For 11 crystals of four elements, the table gives the band gaps. These are calculated values, obtained with HSE03 in VASP. All calculations start from structures relaxed with PBEsol. Unlike the other columns, the mean atomic mass is taken from the formula rather than calculated.

```
crystal	structure	mean atomic mass (u)	band gap (eV)
TiSiN2O	Cc	24.0	3.50
ScAl2InN4	Pm	33.7	3.19
ScAlCu2O4	P2/m	32.9	3.17
Ca2ScTaO6	P4/mmm	40.2	3.05
Si2GeSn3N8	Pm	42.6	2.48
ScAl2InN4	P3m1	33.7	2.47
CdSnPbCl6	P312	72.3	2.44
Cs4TaGaCl12	R-3m	67.1	2.12
Al2Ga2AsP3	Amm2	45.2	1.87
Cs2InAgBr6	Fm-3m	96.8	0.96
AlIn2Sb2N	I-4m2	85.7	0.00
```

The band gap spans from 0.00 eV for AlIn2Sb2N to 3.50 eV for TiSiN2O. In general, crystals with a larger band gap have a lower mean atomic mass, although the relation is only approximate. One exception is CdSnPbCl6, with a band gap of 2.44 eV and a mean atomic mass of 72.3 u, compared with Al2Ga2AsP3, with a band gap of 1.87 eV and a mean atomic mass of 45.2 u. Its band gap is larger, but its mean atomic mass is higher. With almost equal band gap (2.48 eV for Si2GeSn3N8, 2.44 eV for CdSnPbCl6), these two still differ clearly in mean atomic mass: 42.6 u against 72.3 u. One caution: calculations of this type do not show which of these crystals can be made, and some of them exist only on paper.